Each row holds one of 13 crystals that contain nitrogen, with its refractive index and static permittivity as calculated by PBEsol in VASP.

| crystal | structure | long-wavelength refractive index | static relative permittivity |
|---|---|---|---|
| YGaN2 | P-4m2 | 2.7 | 13.47 |
| Sc2AlN3 | I-4m2 | 2.5 | 11.86 |
| B4PN3 | P-43m | 2.5 | 8.40 |
| CaLiN | Pnma | 2.4 | 13.03 |
| MgHfN2 | I-42d | 2.4 | 9.89 |
| Si2GeN4 | spinel | 2.4 | 12.46 |
| Al2InN3 | Cmc2_1 | 2.3 | 10.19 |
| Al5InN6 | P3m1 | 2.3 | 9.43 |
| Li4IN | R-3m | 2.2 | 11.85 |
| MgSiN2 | Pna2_1 | 2.1 | 8.68 |
| LiSi2N3 | Cmc2_1 | 2.1 | 8.76 |
| CsCSN | Pnma | 1.7 | 5.96 |
| LiCSN | P6_3mc | 1.6 | 4.06 |

YGaN2 has the highest refractive index in the table, at 2.7, and LiCSN has the lowest, at 1.6. In most cases, a crystal whose refractive index is higher also has a higher static permittivity. B4PN3 breaks the pattern relative to Li4IN. Its refractive index is higher (2.5 against 2.2), while its static permittivity is lower (8.40 against 11.85).